# Point defects in crystals that contain tellurium: calculated density of states near the Fermi level, change in volume per atom, substitution energy and distance to the site's neighbours

This entry collects density of states near the Fermi level, change in volume per atom, substitution energy and distance to the site's neighbours for 10 point defects in crystals that contain tellurium. The values come from PBE+D3(BJ) calculations carried out in VASP 6.6.1.

\begin{tabular}{lrrrrrr}
\hline
crystal & crystal structure & defect & DOS within 0.4 eV of the Fermi level (states/eV per atom) & change in volume (\%) & substitution energy (eV) & mean distance to neighbours (Å) \\
\hline
ZrMoTeS3 & P3m1 & Ta-doped, cell of 24 atoms & 0.5 & -1.5 & 0.963 & 2.441 \\
HfPt2Te5Se & P3m1 & P-doped, cell of 36 atoms & 0.3 & -1.4 & 0.500 & 2.449 \\
PtTeSe & P3m1 & Al-doped, cell of 27 atoms & 0.3 & 0.9 & -0.178 & 2.625 \\
Pt3Te4 & R-3m & Cl-doped, cell of 28 atoms & 0.4 & -0.5 & 0.461 & 2.689 \\
TaMoTe2S2 & P-6m2 & V-doped, cell of 24 atoms & 0.5 & 0.0 & 0.055 & 2.724 \\
GaTe & P6\_3/mmc & Cd-doped, cell of 32 atoms & 0.1 & 0.2 & 0.683 & 2.724 \\
Pt4Te3Se5 & P3m1 & Bi-doped, cell of 36 atoms & 0.3 & 0.5 & 0.243 & 2.737 \\
ZrSnTeSe3 & P3m1 & In-doped, cell of 24 atoms & 0.3 & -1.1 & 0.199 & 2.745 \\
HfTe2 & CdI2 type & Ti-doped, cell of 27 atoms & 0.3 & -1.3 & 0.467 & 2.800 \\
ReMoTeS3 & P3m1 & Bi-doped, cell of 24 atoms & 0.3 & 0.7 & 0.119 & 2.932 \\
\hline
\end{tabular}

Where the change in volume per atom is larger, the substitution energy is usually lower, although the relation is not strict. The tendency does not hold for Cd-doped GaTe and In-doped ZrSnTeSe3. Although Cd-doped GaTe has a larger change in volume per atom (0.2 %, against −1.1 % for In-doped ZrSnTeSe3), its substitution energy of 0.683 eV is higher than the 0.199 eV of In-doped ZrSnTeSe3. The largest change in volume per atom here belongs to Al-doped PtTeSe (0.9 %), and the smallest to Ta-doped ZrMoTeS3 (−1.5 %).

Defect energies are given for neutral defects, with atoms exchanged with the pure elements.